**Calculated effective electron mass and band gap of crystals of three elements**

Calculations with LDA in the unnamed code supply the effective electron mass and band gap of the 6 crystals of three elements gathered in the following table. The structures used here had been relaxed beforehand with PBE. Mean atomic masses are taken from the formula rather than from the calculations.

| crystal | electron mass (mₑ) | mean atomic mass (u) | band gap (eV) |
|---|---|---|---|
| NaNO3 (R-3c) | 2.3 | 17 | 2.862 |
| AgNO3 (R-3c) | 1.8 | 34 | 1.582 |
| TiSi3C4 (P3m1) | 1.0 | 23 | 0.963 |
| HfSi3C4 (P3m1) | 0.8 | 39 | 1.078 |
| ZrSi3C4 (P3m1) | 0.7 | 28 | 0.819 |
| ZnSnO3 (R3c) | 0.2 | 46 | 0.984 |

A larger effective electron mass is, for the most part, accompanied by a larger band gap. For TiSi3C4, the effective electron mass of 1.0 mₑ exceeds the 0.8 mₑ of HfSi3C4, yet its band gap is smaller, 0.963 eV against 1.078 eV, contrary to the trend. Between ZnSnO3 and NaNO3 lies the full spread in effective electron mass, from 0.2 mₑ to 2.3 mₑ.